**Results for crystals that contain manganese: density of states near the Fermi level and net spin moment per atom**

Below you will find density of states near the Fermi level and net spin moment per atom of 13 crystals that contain manganese. The numbers come from PBE calculations run in GPAW 26.7.0.

```
crystal      structure  DOS within 0.2 eV of the Fermi level (states/eV per atom)  net moment per atom (μB)
Mn2NiAuSb2         R3m                                                      0.241                      1.50
MnZnTeSe          P3m1                                                      0.373                      1.19
Mn2Al2GaPb        P4mm                                                      0.375                      0.67
MnAl2Ni         P4/mmm                                                      0.456                      0.53
MnGeS3             R3c                                                      0.561                      0.01
MnZn3       Cu3Au type                                                      0.576                      0.66
Mn2HgIr4Ge        R-3m                                                      0.602                      1.02
MnCoNi2B2         Fmm2                                                      0.855                      0.48
MnFe7             P2/m                                                      0.929                      2.01
MnNi4Cu3        I4/mmm                                                      0.953                      0.59
MnFe2Si        Heusler                                                      1.018                      0.75
MnCoNi6           C2/m                                                      1.304                      1.09
Mn3Fe5Pt2         R-3m                                                      1.467                      1.82
```

MnFe7 comes out on top for net spin moment per atom with 2.01 μB, while MnGeS3 sits at the bottom with 0.01 μB. We could not find any clear link between net spin moment per atom and density of states near the Fermi level in these results. The 3 crystals that contain iron have a mean net spin moment per atom of 1.53 μB, against 0.77 μB for the rest.